## Mean nearest-neighbour distance and effective hole mass of crystals that contain zinc

PBEsol+D3(BJ) calculations in GPAW give the mean nearest-neighbour distance and effective hole mass of the 6 crystals that contain zinc listed here. The mean atomic mass is not a calculated result but follows from the formula.

| crystal | structure | mean nearest-neighbour distance (Å) | mean atomic mass (u) | hole mass (mₑ) |
|---|---|---|---|---|
| CaZn2P2 | P-3m1 | 2.4762 | 47 | 0.220 |
| LiZnSb | half-Heusler | 2.6806 | 65 | 0.124 |
| Zn3BeS4 | P3m1 | 2.2177 | 42 | 0.493 |
| LiZnP | half-Heusler | 2.4257 | 34 | 0.224 |
| ZnAlAsSe | R3m | 2.4075 | 62 | 0.246 |
| Zn2CdSeS2 | P3m1 | 2.3417 | 64 | 0.282 |

The order by mean nearest-neighbour distance is that by effective hole mass, turned around exactly. The effective hole mass is largest for Zn3BeS4 and smallest for LiZnSb, at 0.493 mₑ and 0.124 mₑ.